I calculated the elastic constant C44 and Poisson's ratio of 13 crystals of space group P6_3/mmc with PET-OMat-S in UPET 0.3.1, and the results are in the table below. The mean atomic mass in the table is not a result of the calculations. It follows directly from the formula.

```
crystal   C44 (GPa)  mean atomic mass (u)  Poisson's ratio
Zn3Pt2         32.6                117.26           0.4182
Pt2Bi3         23.4                203.42           0.3961
CrMoC2        280.1                 42.99           0.2216
Zr4AlN3       116.3                 54.24           0.2378
ZrAs          105.3                 83.07           0.2691
TiIn3C3        21.4                 61.19           0.3613
Nb2Al3Ni      106.6                 54.24           0.2132
Ti4SiN3       155.3                 32.70           0.2575
Ti3TaC2        34.0                 58.10           0.3486
YCrGe3         39.5                 71.76           0.4359
VWN2          269.0                 65.70           0.2176
Al3Rh          41.8                 45.96           0.3257
AlAuS2          1.8                 72.02           0.3922
```

- The elastic constant C44 ranges from 1.8 GPa for AlAuS2 to 280.1 GPa for CrMoC2.
- Crystals with a higher Poisson's ratio mostly have a lower elastic constant C44.
- This does not hold for YCrGe3 and TiIn3C3. Although YCrGe3 has a higher Poisson's ratio, 0.4359 against 0.3613, its elastic constant C44 of 39.5 GPa is higher than the 21.4 GPa of TiIn3C3.